The table below lists the minimum direct gaps of 6 crystals of two elements, calculated with TM in VASP. Before these calculations, all structures had been relaxed with HSE06. The mean atomic mass in the table is not a calculated result but follows directly from the chemical formula.

| crystal | structure | mean atomic mass (u) | minimum direct gap (eV) |
|---|---|---|---|
| Ta2O5 | C2/c | 63.1 | 3.429 |
| Ga2O3 | Pbcn | 37.5 | 2.852 |
| MgF2 | rutile | 20.8 | 6.926 |
| Sn2Te5 | C2/m | 125.1 | 0.725 |
| HfO2 | P2_1/c | 70.2 | 4.142 |
| SiO2 | C222_1 | 20.0 | 5.537 |

As a rule, though not in every case, the mean atomic mass is lower where the minimum direct gap is larger. Compare HfO2 with Ga2O3: the former has the larger minimum direct gap, at 4.142 eV against 2.852 eV, but its mean atomic mass of 70.2 u is higher than the 37.5 u of Ga2O3. At 6.926 eV, the minimum direct gap of MgF2 is the largest in the set. At the other end, Sn2Te5 has a minimum direct gap of 0.725 eV.